The density and mean nearest-neighbour distance of crystals that contain magnesium

We look at the density and mean nearest-neighbour distance of 15 crystals that contain magnesium. The numbers are calculated, not measured. The method is MACE-MPA-0, and the program is MACE 0.3.16. The column for mean atomic mass comes from the chemical formula alone.

| crystal | structure | density (g/cm³) | mean nearest-neighbour distance (Å) | mean atomic mass (u) |
|---|---|---|---|---|
| MgHgPb2As4 | I-4 | 6.403 | 2.68 | 117.4 |
| Sr2MgWO6 | I4/m | 6.148 | 2.10 | 47.9 |
| MgZn4Cd3O8 | Cm | 5.597 | 2.03 | 46.9 |
| Mg2Hg2Te3Se | Pmm2 | 5.541 | 2.76 | 113.9 |
| MgZnHgTe3 | P3m1 | 5.516 | 2.77 | 112.2 |
| Mg4PbBi2P2 | P4/mmm | 5.047 | 2.72 | 87.1 |
| MgCd2S3 | Immm | 4.799 | 2.68 | 57.6 |
| Mg2TiGeO6 | C2/m | 4.522 | 1.97 | 26.5 |
| Mg2Zn3O5 | Imm2 | 4.374 | 1.99 | 32.5 |
| Mg2CdSe2S | Imm2 | 3.624 | 2.53 | 58.5 |
| Mg3Cu5SeS7 | P3m1 | 3.538 | 2.34 | 43.4 |
| MgO | R-3m | 3.446 | 2.13 | 20.2 |
| Mg3TeSeS | Imm2 | 3.074 | 2.59 | 51.9 |
| NaMgF3 | Pnma | 2.935 | 2.08 | 20.9 |
| Mg3AsP | P3m1 | 2.865 | 2.64 | 35.8 |

A larger mean nearest-neighbour distance usually means a higher mean atomic mass in this table. The link is a tendency, not an exact one. MgO and MgZn4Cd3O8 do not fit the tendency. MgO has a larger mean nearest-neighbour distance (2.13 Å, against 2.03 Å for MgZn4Cd3O8). Its mean atomic mass is lower all the same (20.2 u, against 46.9 u). Of all crystals in the table, MgZnHgTe3 has the largest mean nearest-neighbour distance, at 2.77 Å. The smallest mean nearest-neighbour distance belongs to Mg2TiGeO6, at 1.97 Å.